Calculated work function, mean nearest-neighbour distance and density of states near the Fermi level of films with (100) faces

This table brings together 20 films with (100) faces and reports their work function, mean nearest-neighbour distance and density of states near the Fermi level, which we compute with PBE in GPAW 26.7.0.

| crystal | crystal structure | film | work function (eV) | mean nearest-neighbour distance (Å) | DOS within 0.2 eV of the Fermi level (states/eV per atom) |
|---|---|---|---|---|---|
| ScBN2(100) | C2/m | 10.1 Å | 4.7 | 1.647 | 0.15 |
| Ir2B3(100) | C2/m | 5.2 Å | 5.6 | 1.964 | 0.30 |
| VS(100) | Pnma | 11.7 Å | 5.0 | 2.322 | 0.87 |
| TaVP2(100) | Imm2 | 9.7 Å | 4.7 | 2.391 | 0.69 |
| Pd2SiGe(100) | Pmn2_1 | 5.2 Å | 4.5 | 2.438 | 0.37 |
| TaNbP2(100) | Imm2 | 10.0 Å | 4.6 | 2.483 | 0.51 |
| PtGe2(100) | Pnnm | 14.6 Å | 4.7 | 2.498 | 0.43 |
| W3Si4Ge2(100) | Fmm2 | 9.2 Å | 4.4 | 2.551 | 0.56 |
| W2MoSi6(100) | C2/m | 7.9 Å | 4.5 | 2.557 | 0.58 |
| NbSiAs(100) | P4/nmm | 5.3 Å | 4.5 | 2.591 | 0.87 |
| Ta2Al3Cu3(100) | – | 8 Å, Cu at the surface | 4.3 | 2.621 | 0.90 |
| YGa2Pt2(100) | I4/mmm | 6.2 Å | 4.1 | 2.624 | 0.80 |
| AlCu(100) | C2/m | 4.3 Å | 4.4 | 2.625 | 0.26 |
| Nb3Ga2(100) | P4/mbm | 6.9 Å | 4.2 | 2.640 | 0.91 |
| Mg3Zn5Al2(100) | – | 8 Å, Al at the surface | 4.2 | 2.676 | 0.36 |
| Mg3Zn5In2(100) | – | 8 Å, In at the surface | 4.0 | 2.773 | 0.34 |
| YGe(100) | Cmcm | 8.6 Å | 3.8 | 2.798 | 0.90 |
| Li2Ag5(100) | C2/m | 14.6 Å | 3.9 | 2.806 | 0.28 |
| Al6GaIn(100) | – | 13 Å, In at the surface | 3.9 | 2.838 | 0.42 |
| InBi(100) | – | 10 Å, Bi at the surface | 4.0 | 3.165 | 0.39 |

On the whole, the work function falls as the mean nearest-neighbour distance rises: where the mean nearest-neighbour distance is larger, the work function is mostly smaller. One exception involves InBi(100) and YGe(100). Although InBi(100) has the larger mean nearest-neighbour distance, with 3.165 Å against 2.798 Å, its work function of 4.0 eV is larger than that of YGe(100), 3.8 eV. The work function ranges from 3.8 eV for YGe(100) to 5.6 eV for Ir2B3(100). Averaged over the 3 crystals that contain indium, the work function comes to 4.0 eV, compared with 4.5 eV for the rest.